Listed below are 7 crystals of space group P222_1 with their volume per atom and lattice parameter c, as obtained from HSE06 calculations in VASP.

| crystal | volume per atom (Å³) | c (Å) |
|---|---|---|
| SiGeO4 | 15.8 | 5.01 |
| ScInCu2S4 | 21.4 | 5.51 |
| AlGaCu2Se4 | 22.0 | 5.64 |
| ScInAu2S4 | 24.8 | 5.67 |
| Li2ScInS4 | 22.9 | 5.70 |
| ScInAg2S4 | 24.6 | 5.85 |
| CaMgPb2P4 | 28.5 | 6.18 |

The volume per atom ranges from 15.8 Å³ for SiGeO4 to 28.5 Å³ for CaMgPb2P4. In general, a larger lattice parameter c goes with a larger volume per atom in this table, although the relation does not hold for every pair.

An exception to this tendency is Li2ScInS4: its lattice parameter c is larger than that of ScInAu2S4 (5.70 Å against 5.67 Å), yet its volume per atom is smaller (22.9 Å³ against 24.8 Å³). The series ScInCu2S4 21.4 Å³, ScInAg2S4 24.6 Å³, ScInAu2S4 24.8 Å³ differs only in one element, taken from successive periods of the same group. The volume per atom becomes larger at every step.